Results for point defects in crystals that contain nitrogen: change in volume per atom and distance to the site's neighbours

This table holds the change in volume per atom and distance to the site's neighbours of 15 point defects in crystals that contain nitrogen. All values were computed in VASP 6.6.1 at the PBE level.

| crystal | crystal structure | defect | change in volume (%) | mean distance to neighbours (Å) |
|---|---|---|---|---|
| CaN2 | I4/mmm | C-doped, cell of 24 atoms | 1.38 | 1.2143 |
| BN | zinc blende | 6.25% Zn | 5.18 | 1.8505 |
| NbMoN2 | P6_3/mmc | O-doped, cell of 32 atoms | 0.29 | 2.2511 |
| ZrHf3Ti2N6 | Pm | S-doped, cell of 24 atoms | 4.23 | 2.4384 |
| Sc3InN4 | I4/mmm | Sn-doped, cell of 32 atoms | −0.16 | 2.2690 |
| In2PN | P-4m2 | Pb-doped, cell of 32 atoms | 1.14 | 2.4741 |
| TaNb5N6 | R32 | 5% Bi | 1.73 | 2.4435 |
| GaInN2 | P3m1 | O-doped, cell of 36 atoms | 0.46 | 2.1558 |
| Al5GaN6 | Cm | Sn-doped, cell of 24 atoms | 4.67 | 2.1604 |
| Si2GeN4 | Cc | 6.25% C | 1.13 | 1.8594 |
| Al2InN3 | Cmc2_1 | Sn-doped, cell of 24 atoms | 0.90 | 2.1523 |
| Ta3WN4 | P-6m2 | Mo-doped, cell of 32 atoms | −0.05 | 2.2261 |
| TaNbN2 | Pmm2 | 12.5% Sb, −1% biaxial strain in the (010) plane | 0.67 | 2.3650 |
| Hf3Ge3N8 | R3 | 12.5% C | 2.21 | 2.0695 |
| ScN | I4/mmm | 12.5% Ge, −3% biaxial strain in the (001) plane | 5.05 | 2.3886 |

Of the crystals in the table, BN with 6.25% Zn has the largest change in volume per atom, 5.18 %, and Sn-doped Sc3InN4 the smallest, −0.16 %. Knowing the change in volume per atom of a crystal in this set says little about its distance to the site's neighbours.